For 18 crystals of space group Imm2, the effective electron mass, volume per atom and formation energy listed here were calculated with r2SCAN, using the unnamed code. Unlike the other columns, the mean atomic mass comes from the formula, not from the calculations.

| crystal | mean atomic mass (u) | electron mass (mₑ) | volume per atom (Å³) | formation energy (eV/atom) |
|---|---|---|---|---|
| CdWPb2O6 | 80.7 | 1.86 | 14.9 | -1.73 |
| Na3LiCu4O4 | 32.8 | 0.82 | 14.1 | -1.12 |
| SrTi2PbO6 | 48.7 | 0.78 | 12.3 | -3.00 |
| K4ZrCO6 | 29.6 | 0.59 | 17.7 | -2.17 |
| LuYGa2O6 | 49.9 | 0.43 | 10.9 | -2.92 |
| BaHf2PbO6 | 79.8 | 0.43 | 14.5 | -3.20 |
| Ba3In2S3O3 | 71.4 | 0.42 | 23.5 | -1.92 |
| Hf3Ti3N8 | 56.5 | 0.40 | 12.1 | -1.69 |
| SiGeSnCO8 | 30.0 | 0.40 | 11.7 | -1.67 |
| CdSiO3 | 37.7 | 0.31 | 9.7 | -2.11 |
| MgZn4O5 | 36.6 | 0.23 | 11.8 | -1.87 |
| MgZn4S5 | 44.6 | 0.21 | 20.2 | -1.12 |
| SiGeSnPbO8 | 46.2 | 0.21 | 10.7 | -1.74 |
| Al2GaSb2As | 73.7 | 0.17 | 27.0 | -0.33 |
| ZnCd2S3 | 64.4 | 0.17 | 23.3 | -0.87 |
| Mg2Zn2CdTe5 | 93.0 | 0.15 | 31.9 | -0.75 |
| Zn3Hg2Se5 | 99.2 | 0.06 | 25.2 | -0.60 |
| In3As2P | 87.5 | 0.03 | 27.5 | -0.38 |

Crystals with a higher mean atomic mass mostly have a larger volume per atom as well. Against this tendency, LuYGa2O6 has a higher mean atomic mass than K4ZrCO6 (49.9 u against 29.6 u) but a smaller volume per atom (10.9 Å³ against 17.7 Å³).

Of the crystals listed, Mg2Zn2CdTe5 has the largest volume per atom, 31.9 Å³, and CdSiO3 the smallest, 9.7 Å³. Splitting the table, the 11 crystals that contain oxygen average 13.8 Å³ in volume per atom, and the rest 23.9 Å³.